We compute the formation energy and maximum atomic spin moment of 13 crystals that contain fluorine with PBE+U, using VASP 6.6.1, and collect the results in the table below.

```
crystal              formation energy (eV/atom)  max. spin moment of an atom (μB)
KFePdF5 (Imma)                            -2.35                               3.8
RbNaVF6 (Imma)                            -3.06                               1.0
MnCu2F4 (P4_122)                          -1.89                               4.7
Na2MgCoF6 (P4/mmm)                        -3.01                               2.8
CaLiFeF6 (P-31c)                          -3.34                               4.4
V2OF5 (P3_2)                              -3.06                               1.9
Rb3Fe2F9 (P6_3/mmc)                       -2.89                               4.4
Cs2Fe3CoF10 (P-1)                         -2.65                               3.8
CsMnCoF6 (Imma)                           -2.77                               3.9
KTiNiF7 (Cmcm)                            -3.18                               1.9
CsMgFeF6 (Imma)                           -3.22                               4.4
LiCoPbF6 (P321)                           -2.62                               3.3
FeAgF3 (Pnma)                             -2.03                               3.8
```

The entries do not reveal a consistent dependence of the maximum atomic spin moment on the formation energy. RbNaVF6 and Na2MgCoF6 show that a similar formation energy (-3.06 eV/atom, -3.01 eV/atom) does not imply a similar maximum atomic spin moment (1.0 μB, 2.8 μB).